Films that contain iron: work function, mean nearest-neighbour distance, maximum atomic spin moment and surface energy

Here we compare 10 films that contain iron. For each, the table gives the work function, mean nearest-neighbour distance, maximum atomic spin moment and surface energy. These were calculated with PBEsol, using Quantum ESPRESSO.

```json
[
  {"crystal": "FeTe(11-20)", "crystal structure": "NiAs type", "film": "4.0 Å", "work function (eV)": 4.89, "mean nearest-neighbour distance (Å)": 2.575, "max. spin moment of an atom (μB)": 2.854, "surface energy (J/m²)": 0.65},
  {"crystal": "SrFe2O3(100)", "crystal structure": "Cmmm", "film": "3.8 Å", "work function (eV)": 3.35, "mean nearest-neighbour distance (Å)": 1.988, "max. spin moment of an atom (μB)": 3.071, "surface energy (J/m²)": 0.93},
  {"crystal": "MgFe2O3(001)", "crystal structure": "I4/mmm", "film": "6.4 Å", "work function (eV)": 3.17, "mean nearest-neighbour distance (Å)": 2.100, "max. spin moment of an atom (μB)": 3.306, "surface energy (J/m²)": 1.09},
  {"crystal": "FeNi3(111)", "crystal structure": "Cu3Au type", "film": "4.0 Å", "work function (eV)": 5.12, "mean nearest-neighbour distance (Å)": 2.388, "max. spin moment of an atom (μB)": 2.852, "surface energy (J/m²)": 2.39},
  {"crystal": "FeNi2(001)", "crystal structure": "P2/m", "film": "6.0 Å", "work function (eV)": 5.11, "mean nearest-neighbour distance (Å)": 2.438, "max. spin moment of an atom (μB)": 2.847, "surface energy (J/m²)": 2.47},
  {"crystal": "MnFe2Ni3(001)", "crystal structure": "P2/m", "film": "6.1 Å", "work function (eV)": 5.00, "mean nearest-neighbour distance (Å)": 2.440, "max. spin moment of an atom (μB)": 2.866, "surface energy (J/m²)": 2.52},
  {"crystal": "FeB(110)", "crystal structure": "I4_1/amd", "film": "6.2 Å", "work function (eV)": 5.27, "mean nearest-neighbour distance (Å)": 1.900, "max. spin moment of an atom (μB)": 1.654, "surface energy (J/m²)": 2.53},
  {"crystal": "Fe2Ni(0001)", "crystal structure": "CdI2 type", "film": "7.2 Å", "work function (eV)": 4.04, "mean nearest-neighbour distance (Å)": 2.346, "max. spin moment of an atom (μB)": 2.947, "surface energy (J/m²)": 2.58},
  {"crystal": "FeCo2(001)", "crystal structure": "I4/mmm", "film": "15.9 Å", "work function (eV)": 4.72, "mean nearest-neighbour distance (Å)": 2.441, "max. spin moment of an atom (μB)": 2.547, "surface energy (J/m²)": 3.10},
  {"crystal": "FeW3(110)", "crystal structure": "Fm-3m", "film": "6.5 Å", "work function (eV)": 4.92, "mean nearest-neighbour distance (Å)": 2.605, "max. spin moment of an atom (μB)": 2.092, "surface energy (J/m²)": 3.24}
]
```

Look at the maximum atomic spin moment and the work function side by side. Where the maximum atomic spin moment is larger, the work function is mostly smaller. Compare FeNi3(111) with FeW3(110). The maximum atomic spin moment of FeNi3(111) is larger, 2.852 μB against 2.092 μB. But the work function of FeNi3(111) is larger, 5.12 eV against 4.92 eV. The largest maximum atomic spin moment in the table is that of MgFe2O3(001). The smallest is that of FeB(110).